The table below lists the minimum direct gaps of 6 crystals that contain gallium, calculated with r2SCAN0 in VASP. The calculations start from structures that had been relaxed beforehand with PBE. The mean atomic mass is included for comparison. It follows from the formula and was not calculated.

```
crystal           mean atomic mass (u)  minimum direct gap (eV)
Sc2AlGaN4 (P2/m)                 30.33                     3.37
Ga2S3 (Cc)                       47.13                     3.68
Ga2AsP (P-4m2)                   61.34                     2.67
Ga3As2P (I-4m2)                  65.00                     2.29
GaIn2P3 (I-4m2)                  65.38                     2.31
GaAlSb2 (P3m1)                   85.06                     1.73
```

The minimum direct gap ranges from 1.73 eV for GaAlSb2 to 3.68 eV for Ga2S3. Taken as a whole, the table shows a tendency for the mean atomic mass to be lower in crystals whose minimum direct gap is larger. Ga2S3 goes against this trend. Its minimum direct gap is larger than that of Sc2AlGaN4, 3.68 eV against 3.37 eV. Yet its mean atomic mass is higher, 47.13 u against 30.33 u.